Calculated maximum atomic spin moment and mean nearest-neighbour distance of crystals of four elements

This table records the maximum atomic spin moment and mean nearest-neighbour distance calculated for 7 crystals of four elements. The unnamed code was used with PBEsol+U throughout.

<table>
<tr><th>crystal</th><th>structure</th><th>max. spin moment of an atom (μB)</th><th>mean nearest-neighbour distance (Å)</th></tr>
<tr><td>GdMgHgPt</td><td>F-43m</td><td>7.1</td><td>2.99</td></tr>
<tr><td>GdAgHgPt</td><td>F-43m</td><td>7.1</td><td>2.96</td></tr>
<tr><td>GdZnHgPt</td><td>F-43m</td><td>7.1</td><td>2.93</td></tr>
<tr><td>La2AlFeO6</td><td>Fm-3m</td><td>3.9</td><td>2.05</td></tr>
<tr><td>ScFeBi2O6</td><td>P4/mmm</td><td>2.1</td><td>2.07</td></tr>
<tr><td>VPb2BiO6</td><td>P4/mmm</td><td>0.8</td><td>2.12</td></tr>
<tr><td>Hf2TiNbO8</td><td>C2/m</td><td>0.7</td><td>2.01</td></tr>
</table>

A mean maximum atomic spin moment of 1.9 μB was found for the 4 crystals that contain oxygen, compared with 7.1 μB for the remaining ones. Where the maximum atomic spin moment was larger, the mean nearest-neighbour distance was usually larger too. One counterexample was La2AlFeO6, whose maximum atomic spin moment of 3.9 μB was larger than that of VPb2BiO6, at 0.8 μB. Its mean nearest-neighbour distance, 2.05 Å, was nevertheless smaller than the 2.12 Å found for VPb2BiO6.